## Point defects in crystals that contain nitrogen: distance to the site's neighbours and change in volume per atom

Below are the distance to the site's neighbours and change in volume per atom for 9 point defects in crystals that contain nitrogen. All values were calculated with PBEsol using Quantum ESPRESSO.

| crystal | crystal structure | defect | mean distance to neighbours (Å) | change in volume (%) |
|---|---|---|---|---|
| Ca3BiN | Pm-3m | 25% Sn | 3.403 | −0.19 |
| ZrHf3N4 | Pm-3m | C-doped, cell of 32 atoms | 2.243 | 0.49 |
| TaNb4N5 | Cm | 20% O | 2.236 | 0.50 |
| Ti4AlN3 | P6_3/mmc | 16.7% O | 2.183 | 0.57 |
| AlGa2N3 | P3m1 | 25% Zn | 1.980 | 0.87 |
| TaMoCN | P-6m2 | 25% B | 2.282 | 1.20 |
| HfTi3N4 | Cmmm | 16.7% Zr, +1% biaxial strain in the (001) plane | 2.184 | 1.96 |
| AlGa3As2N2 | P3m1 | 25% Te | 3.211 | 3.30 |
| TiMoN2 | P-6m2 | Bi-doped, cell of 36 atoms | 2.367 | 3.79 |

Bi-doped TiMoN2 has the largest change in volume per atom in the table, 3.79 %, and Ca3BiN with 25% Sn the smallest, −0.19 %. In this table, no clear link between the distance to the site's neighbours and the change in volume per atom can be seen.